# Calculated minimum direct gap, electron affinity and ionisation energy of sheets that contain sulfur

Below are calculated minimum direct gap, electron affinity and ionisation energy for 10 sheets that contain sulfur. The method throughout is HSE06, and the code is VASP 6.6.1. We did not relax the structures again here. They come from an earlier relaxation with r2SCAN+D3(BJ).

```
crystal,form,minimum direct gap (eV),electron affinity (eV),ionisation energy (eV)
ZrSnS4,2 layers,1.767,6.1,7.224
In2S3,2 layers,1.999,5.6,7.370
Hf4TiSnS12,2 layers,1.371,5.6,6.962
Hf2TiS6,single layer,1.472,5.3,6.723
ZrHf2TiS8,2 layers,1.532,5.3,6.785
Hf3TiS8,2 layers,1.579,5.2,6.768
Hf2TiSe3S3,2 layers,1.032,5.1,6.118
SnS2,4 layers,2.477,5.1,7.293
ZrHfS4,3 layers,1.955,5.0,6.961
Bi2Te2S,2 layers,1.116,4.5,5.573
```

No crystal in the table has a minimum direct gap above that of SnS2 (2.477 eV) or below that of Hf2TiSe3S3 (1.032 eV). Where the ionisation energy is higher, the minimum direct gap is usually larger too.

Take Hf4TiSnS12 (ionisation energy 6.962 eV, minimum direct gap 1.371 eV) and Hf3TiS8 (ionisation energy 6.768 eV, minimum direct gap 1.579 eV). The first has the higher ionisation energy, but its minimum direct gap is smaller, which goes against the trend. Hf4TiSnS12 and ZrHfS4 have nearly the same ionisation energy, 6.962 eV and 6.961 eV, but clearly different values of the minimum direct gap, 1.371 eV and 1.955 eV.